This table contains 10 crystals of space group Pm. Their mean nearest-neighbour distance and effective electron mass were computed with HSE06 in VASP 6.6.1. The column of mean atomic mass is taken from the formulae and does not depend on the calculations.

\begin{tabular}{lrrr}
\hline
crystal & mean nearest-neighbour distance (Å) & mean atomic mass (u) & electron mass (mₑ) \\
\hline
GePbTe2 & 2.887 & 133.76 & 0.172 \\
MgZnCd2Te4 & 2.741 & 103.11 & 0.127 \\
ZnCd3Te2SeS & 2.613 & 96.11 & 0.124 \\
CuAg3Sb4S8 & 2.442 & 70.67 & 0.382 \\
Cu3AgSb4S8 & 2.372 & 65.13 & 0.383 \\
Ba4ClF7 & 2.620 & 59.81 & 0.501 \\
SiSn5N8 & 1.940 & 52.41 & 0.201 \\
Si3Sn3N8 & 1.808 & 39.46 & 0.324 \\
SiGe5N8 & 1.800 & 35.95 & 0.305 \\
Si5SnN8 & 1.745 & 26.51 & 0.515 \\
\hline
\end{tabular}

A general tendency is observed for the mean nearest-neighbour distance and the mean atomic mass to rise together. One departure is seen for Ba4ClF7, whose mean nearest-neighbour distance of 2.620 Å is larger than the 2.442 Å of CuAg3Sb4S8, while its mean atomic mass of 59.81 u is lower than the 70.67 u of CuAg3Sb4S8.